We calculated the volume per atom and density of 8 crystals that contain potassium with r2SCAN, using the unnamed plane-wave code. The results are shown in the table below. The mean atomic mass in the table comes from the formula of each crystal, not from the calculations.

| crystal | mean atomic mass (u) | volume per atom (Å³) | density (g/cm³) |
|---|---|---|---|
| KHgAs (P6_3/mmc) | 104.87 | 29.9 | 5.830 |
| KBiS2 (P4/mmm) | 78.05 | 25.7 | 5.041 |
| Cs3KNa4Se4 (P-43m) | 70.47 | 38.4 | 3.051 |
| CsKNa2Se2 (P-4m2) | 62.66 | 36.3 | 2.868 |
| K2Ge2Pb2O7 (P-3) | 57.68 | 17.6 | 5.427 |
| KBiF4 (Cmmm) | 54.01 | 20.3 | 4.419 |
| KScHf2O6 (Amm2) | 53.70 | 13.8 | 6.474 |
| K2TaRuO6 (Fm-3m) | 45.62 | 12.2 | 6.196 |

Of all the crystals in the table, Cs3KNa4Se4 has the largest volume per atom, at 38.4 Å³, and K2TaRuO6 has the smallest volume per atom, at 12.2 Å³. In this table, a larger volume per atom mostly comes with a higher mean atomic mass. We should read this as a tendency, since not every pair of crystals follows it.

Cs3KNa4Se4 does not follow this pattern. Its volume per atom of 38.4 Å³ is larger than the 29.9 Å³ of KHgAs, yet its mean atomic mass, 70.47 u, is lower than that of KHgAs (104.87 u). A second exception appears when we compare CsKNa2Se2 with KBiS2. The volume per atom of CsKNa2Se2 is 36.3 Å³, against 25.7 Å³ for KBiS2, yet its mean atomic mass of 62.66 u is lower than the 78.05 u of KBiS2. If we pick out the 3 crystals that contain oxygen, their mean volume per atom comes to 14.5 Å³. The others have a mean volume per atom of 30.1 Å³.